Properties of films that contain silicon: work function and density of states near the Fermi level

The table below lists the work function and density of states near the Fermi level of 13 films that contain silicon, calculated with PBEsol in the unnamed plane-wave code.

| crystal | crystal structure | film | work function (eV) | DOS within 0.2 eV of the Fermi level (states/eV per atom) |
|---|---|---|---|---|
| LaFeSi(100) | – | 8 Å, La at the surface | 3.27 | 1.207 |
| CoNiSi2(010) | Pmc2_1 | 5.7 Å | 4.40 | 0.745 |
| W2MoSi5Ge(010) | Cm | 4.5 Å | 4.56 | 0.528 |
| NiPtSi(100) | I-4m2 | 7.8 Å | 5.08 | 0.516 |
| NbSiAs(100) | P4/nmm | 8.7 Å | 4.60 | 0.493 |
| CoSi2(111) | fluorite | 18.4 Å | 5.14 | 0.477 |
| FeSi(110) | – | 14 Å, Fe at the surface | 5.03 | 0.401 |
| Fe5Os2Si7(110) | – | 14 Å, Os at the surface | 4.85 | 0.389 |
| La2Sc4Pt9Si6(010) | – | 13 Å, La at the surface | 2.39 | 0.386 |
| Ni2Pd4Si3(010) | Amm2 | 5.3 Å | 4.80 | 0.360 |
| NiSi(100) | Pmmn | 4.4 Å | 4.70 | 0.337 |
| Ni2CuSi3(111) | – | 12 Å, Cu at the surface | 4.27 | 0.334 |
| Co2NiPtSi4(010) | – | 12 Å, Ni at the surface | 4.62 | 0.316 |

For the crystals listed, the work function varies without any clear dependence on the density of states near the Fermi level.